Table of lattice parameter c and volume per atom for crystals of space group Pnma that contain nickel

For 7 crystals of space group Pnma that contain nickel, we worked out the lattice parameter c and volume per atom. The method was PBE, and the program was CP2K 2026.2. The table shows the values. PBE usually gives volumes slightly larger than measured ones. So the densities are slightly too low.

| crystal | c (Å) | volume per atom (Å³) |
|---|---|---|
| CoNiSi | 7.0599 | 10.9 |
| NiSi | 5.5951 | 12.2 |
| AlNi | 5.0224 | 12.3 |
| TiNiSi | 7.0323 | 13.3 |
| NiGe | 5.8857 | 14.0 |
| TiNiGe | 7.1829 | 14.1 |
| YNi | 5.4919 | 20.3 |

In the table, the lattice parameter c ranges from 5.0224 Å for AlNi to 7.1829 Å for TiNiGe. So TiNiGe has the largest lattice parameter c and AlNi the smallest lattice parameter c. We see no clear link between the volume per atom and the lattice parameter c here.